For 11 films with (0001) faces, the surface energy, work function and density of states near the Fermi level were calculated with PBEsol in SIESTA 5.4.2. The results are listed in the table below.

```
crystal	crystal structure	film	surface energy (J/m²)	work function (eV)	DOS within 0.2 eV of the Fermi level (states/eV per atom)
HfCu2P2(0001)	P-3m1	18.3 Å	0.99	4.5	0.148
Cd(0001)	hcp	15.9 Å	0.51	3.9	0.192
In3Ni2(0001)	P-3m1	15.9 Å	1.32	4.1	0.355
Mg3Sn(0001)	P6_3/mmc	5.2 Å	0.68	3.5	0.523
VGaSb(0001)	P3_112	4.6 Å	0.91	4.1	0.563
Fe3Sn(0001)	P6_3/mmc	8.5 Å	1.81	4.4	0.810
Re(0001)	hcp	11.1 Å	3.33	4.6	0.844
Mo2As2O(0001)	R-3m	6.3 Å	0.90	4.6	1.001
GaRu3(0001)	P6_3/mmc	6.5 Å	2.00	4.8	1.274
Ni3Sn(0001)	P6_3/mmc	4.2 Å	1.86	4.6	1.411
Ni(0001)	R-3m	12.0 Å	2.62	5.0	1.840
```

There is a general tendency for the density of states near the Fermi level to be higher where the work function is larger. HfCu2P2(0001) and Mg3Sn(0001) run against this tendency. Although the work function of HfCu2P2(0001) is larger, 4.5 eV as against 3.5 eV, its density of states near the Fermi level (0.148 states/eV per atom) is lower than that of Mg3Sn(0001) (0.523 states/eV per atom).

The density of states near the Fermi level ranges from 0.148 states/eV per atom for HfCu2P2(0001) to 1.840 states/eV per atom for Ni(0001). Among the 3 crystals that contain nickel, the density of states near the Fermi level averages 1.202 states/eV per atom, and among the others it averages 0.669 states/eV per atom.